**Lattice parameter c and lattice parameter b of crystals of space group P-1 that contain carbon**

For 6 crystals of space group P-1 that contain carbon, lattice parameter c and lattice parameter b were calculated with PBE using VASP 6.6.1. The results are tabulated below.

| crystal | c (Å) | b (Å) |
|---|---|---|
| Ca3CdC4O12 | 8.453 | 6.66 |
| Rb3AgAu2C6N6 | 9.955 | 8.00 |
| Ag2CO3 | 7.525 | 5.42 |
| Rb3Ag2AuC6N6 | 9.970 | 8.01 |
| Tb2Mn14Ga3C2 | 6.586 | 6.57 |
| CaCd3C4O12 | 8.297 | 6.62 |

- The lattice parameter c ranges from 6.586 Å for Tb2Mn14Ga3C2 to 9.970 Å for Rb3Ag2AuC6N6.
- The lattice parameter b and the lattice parameter c largely follow each other: a larger lattice parameter b usually comes with a larger lattice parameter c.
- The trend does not hold for Tb2Mn14Ga3C2 and Ag2CO3. With 6.57 Å against 5.42 Å, the lattice parameter b of Tb2Mn14Ga3C2 is larger, while its lattice parameter c, 6.586 Å against 7.525 Å, is smaller.
- Ca3CdC4O12 and Tb2Mn14Ga3C2 have nearly the same lattice parameter b (6.66 Å and 6.57 Å) but clearly different lattice parameter c (8.453 Å and 6.586 Å).